The following table gives calculated values of band gaps for 12 crystals that contain zirconium. The calculations were carried out in ABINIT at the AM05 level. Before these calculations, the crystal structures had been relaxed with PBEsol. The column giving the mean atomic mass is determined by the formula of each crystal rather than by the calculations.

```
crystal     structure  mean atomic mass (u)  band gap (eV)
ZrTiPb2O6        P4mm                 64.95            2.4
ZrTiPb2O6       Fm-3m                 64.95            2.4
ZrHf2SnO8       I-42m                 57.91            3.7
BaSrZrSnO6       Pmmm                 53.09            3.5
ZrN         NiAs type                 52.62            0.0
ZrHf2TiO8       I-42m                 52.01            3.4
ZrHf2TiO8          Pm                 52.01            3.0
Ba2ZrTiO6      P4/mmm                 50.97            1.8
Ba2ZrTiO6        P4mm                 50.97            2.4
ZrHf2SiO8       I-4m2                 50.36            4.2
Sr2ZrTiO6       Fm-3m                 41.03            2.5
Ca2ZrTiO6       Fm-3m                 31.52            2.5
```

- At the upper end of the band gap values stands ZrHf2SiO8 with 4.2 eV, and at the lower end stands ZrN with 0.0 eV.
- Comparing the band gap with the mean atomic mass, we find no consistent pattern in these data.
- The mean band gap amounts to 3.6 eV among the 4 crystals that contain hafnium and to 2.2 eV among the remaining ones.